Table of electron affinity and minimum direct gap for films with (11-20) faces

This update covers 9 films with (11-20) faces, with the electron affinity and minimum direct gap of each calculated with PBE0 in the unnamed plane-wave code. The crystal structures were relaxed beforehand with PBEsol.

| crystal | crystal structure | film | electron affinity (eV) | minimum direct gap (eV) |
|---|---|---|---|---|
| AlGa4Sb5(11-20) | R3m | 8.7 Å | 3.49 | 2.222 |
| Al2TeC(11-20) | R3m | 10.8 Å | 3.39 | 1.939 |
| MgGaInO4(11-20) | R3m | 8.4 Å | 3.23 | 4.096 |
| Pb5Te2Se2S(11-20) | R3m | 8.8 Å | 3.18 | 2.218 |
| AlBiO3(11-20) | R3c | 10.7 Å | 2.94 | 4.090 |
| Zn5Te3S2(11-20) | R3m | 8.2 Å | 2.81 | 3.489 |
| Sc2AlInN4(11-20) | R-3m | 6.3 Å | 2.71 | 2.352 |
| ZnS(11-20) | P6_3mc | 7.6 Å | 2.67 | 4.589 |
| LaAlO3(11-20) | R-3c | 10.7 Å | 1.66 | 5.958 |

The minimum direct gap is largest for LaAlO3(11-20) and smallest for Al2TeC(11-20), with values of 5.958 eV and 1.939 eV. Where the electron affinity is larger, the minimum direct gap is usually smaller. MgGaInO4(11-20) and Sc2AlInN4(11-20) go against this. The electron affinity of MgGaInO4(11-20) is larger (3.23 eV versus 2.71 eV), but its minimum direct gap, 4.096 eV, is larger than the 2.352 eV of Sc2AlInN4(11-20).